**The maximum atomic spin moment and volume per atom of crystals of space group C2/m**

We look at the maximum atomic spin moment and volume per atom of 16 crystals of space group C2/m. The numbers are calculated, not measured. The method is rev-vdW-DF2, and the program is VASP.

| crystal | max. spin moment of an atom (μB) | volume per atom (Å³) |
|---|---|---|
| MnH4Cl2O2 | 4.46 | 12.65 |
| FeNiCl4 | 3.54 | 20.05 |
| CdFeCl4 | 3.51 | 22.82 |
| FeNiBr4 | 3.49 | 23.91 |
| FeNiI4 | 3.37 | 29.80 |
| FePS3 | 3.09 | 18.58 |
| CrCl3 | 2.84 | 21.96 |
| CrPS4 | 2.77 | 19.88 |
| CrPS3 | 2.64 | 18.50 |
| MnBiO3 | 2.52 | 14.34 |
| CoBr2 | 2.25 | 23.41 |
| NiPO3 | 1.52 | 10.67 |
| Ti2VTe2S4 | 1.39 | 21.16 |
| NiPbI4 | 1.24 | 35.15 |
| CoCuTe3 | 0.59 | 22.02 |
| MoSn2Se6 | 0.38 | 24.27 |

The maximum atomic spin moment and the volume per atom show no clear relation in this table. The mean maximum atomic spin moment is 3.59 μB for the 4 crystals that contain chlorine. It is 2.10 μB for the others.